The table contains 16 crystals that contain zinc. For each crystal it shows the volume per atom and longitudinal speed of sound, calculated with MACE-MPA-0 in MACE.

| crystal | structure | volume per atom (Å³) | longitudinal speed of sound (km/s) |
|---|---|---|---|
| CsZn2 | cubic Laves | 31.02 | 1.9 |
| ZnHgSe2 | Cm | 27.13 | 3.3 |
| Mg3Zn4CdTe8 | Pm | 32.55 | 3.6 |
| Zn4TeSe3 | P-43m | 25.26 | 4.0 |
| MgZnCd2Se2S2 | P3m1 | 25.89 | 4.1 |
| MgZn2Se3 | Imm2 | 24.86 | 4.3 |
| MgZnCd2S4 | Amm2 | 25.21 | 4.4 |
| MgZn2Se3 | P-3m1 | 19.78 | 4.6 |
| ZnOsO4 | P2/c | 11.30 | 4.7 |
| ZnSiSbP | I2_12_12_1 | 23.50 | 4.8 |
| Mg2Zn3CdS6 | P31m | 22.16 | 5.2 |
| MgZnCdO3 | Cm | 13.76 | 5.4 |
| ZnGaIn3CdO8 | R3m | 13.23 | 5.5 |
| TiZn2 | cubic Laves | 15.09 | 5.6 |
| Mg2ZnCdO4 | P3m1 | 13.32 | 5.7 |
| MgZn2O3 | P3m1 | 12.32 | 6.4 |

The highest longitudinal speed of sound in the table belongs to MgZn2O3 (6.4 km/s), and the lowest to CsZn2 (1.9 km/s). The longitudinal speed of sound and the volume per atom tend to move in opposite directions: a higher longitudinal speed of sound usually goes with a smaller volume per atom. The tendency does not hold for TiZn2 and ZnOsO4. For TiZn2, the longitudinal speed of sound is 5.6 km/s and the volume per atom is 15.09 Å³. For ZnOsO4, they are 4.7 km/s and 11.30 Å³. So TiZn2 has the higher longitudinal speed of sound but the larger volume per atom.